Volume per atom and minimum direct gap for crystals of two elements

The table below lists the volume per atom and minimum direct gap of 13 crystals of two elements, calculated with PBE+SOC in VASP.

```
crystal    structure  volume per atom (Å³)  minimum direct gap (eV)
MgTe        wurtzite                34.505                    2.100
AlSb     zinc blende                30.278                    1.048
GeTe       rock salt                27.250                    0.241
InP      zinc blende                26.415                    0.419
AlAs     zinc blende                23.553                    1.667
SiGe            Imm2                22.120                    0.427
SiGe     zinc blende                22.116                    1.234
SiGe        wurtzite                22.104                    0.293
AlP      zinc blende                20.860                    3.074
SnC      zinc blende                16.562                    0.573
HfC      zinc blende                15.962                    0.224
OsSi           P2_13                13.753                    0.256
HfO2        fluorite                10.881                    3.780
```

Of the crystals listed, MgTe has the largest volume per atom, at 34.505 Å³, while HfO2 has the smallest, at 10.881 Å³. Comparing the minimum direct gap with the volume per atom across the table, no consistent relation emerges. The volume per atom rises at every step of the series AlP 20.860 Å³, AlAs 23.553 Å³, AlSb 30.278 Å³, in which one element descends its group.